Listed here are 14 point defects in crystals that contain phosphorus together with their distance to the site's neighbours and change in volume per atom, each obtained from a PBE calculation in VASP.

| crystal | crystal structure | defect | mean distance to neighbours (Å) | change in volume (%) |
|---|---|---|---|---|
| In4As3P | P-42m | 8.33% S, +1.6% biaxial strain in the (001) plane | 2.71 | 0.23 |
| Ga5As4P | I-4 | Sn-doped, cell of 30 atoms | 2.64 | 2.89 |
| In2AsP | P3m1 | 25% Ge | 2.64 | 1.56 |
| In6SbP5 | Pm | Hg-doped, cell of 24 atoms | 2.59 | -0.57 |
| Ti2AlPt2P | R3m | Ir-doped, cell of 24 atoms | 2.54 | -0.33 |
| AlGa3P4 | P-43m | 16.7% Hg | 2.51 | 2.69 |
| Al2GaInP4 | Pm | 12.5% Ge | 2.49 | 1.73 |
| Ga4InAs4P | Cm | 8.33% Zn | 2.45 | -0.40 |
| GaBP2 | P-4m2 | 25% Cd | 2.42 | 2.28 |
| FePCl | Pmn2_1 | 12.5% S | 2.32 | -2.84 |
| NaMnP | P4/nmm | 12.5% S | 2.29 | -0.25 |
| AlGaPN | P3m1 | 12.5% O, +0.8% biaxial strain in the (0001) plane | 2.17 | -0.09 |
| AlGa3B2P6 | Pm | 16.7% C | 1.93 | -9.05 |
| Al2B3PN4 | Imm2 | 16.7% Si | 1.83 | 4.19 |

Among these crystals, Al2B3PN4 with 16.7% Si has the largest change in volume per atom, at 4.19 %, and AlGa3B2P6 with 16.7% C the smallest, at -9.05 %. The distance to the site's neighbours does not follow the change in volume per atom in any clear way here.